Using the unnamed code with PBEsol, the formation energy, longitudinal speed of sound, Poisson's ratio and Young's modulus were calculated for 7 crystals of space group Cmmm, and the results are collected below.

| crystal | formation energy (eV/atom) | longitudinal speed of sound (km/s) | Poisson's ratio | Young's modulus (GPa) |
|---|---|---|---|---|
| Sc4AlInN6 | -1.48 | 8.92 | 0.214 | 358.4 |
| ScWO4 | -2.69 | 6.86 | 0.319 | 232.7 |
| ZrTi2N | -1.11 | 6.92 | 0.245 | 227.8 |
| LuWO4 | -2.65 | 5.67 | 0.333 | 202.1 |
| ZrTi2C | -0.46 | 6.39 | 0.285 | 168.7 |
| LaWO4 | -2.54 | 5.65 | 0.369 | 136.2 |
| ThLaPt4Si4 | -1.07 | 4.34 | 0.364 | 129.6 |

In terms of Poisson's ratio, LaWO4 (0.369) and Sc4AlInN6 (0.214) mark the two ends of the range. A higher longitudinal speed of sound is, for the most part, accompanied by a lower Poisson's ratio. ScWO4 and ZrTi2C run against this tendency. The longitudinal speed of sound of ScWO4 is higher (6.86 km/s against 6.39 km/s), yet its Poisson's ratio is higher (0.319 against 0.285).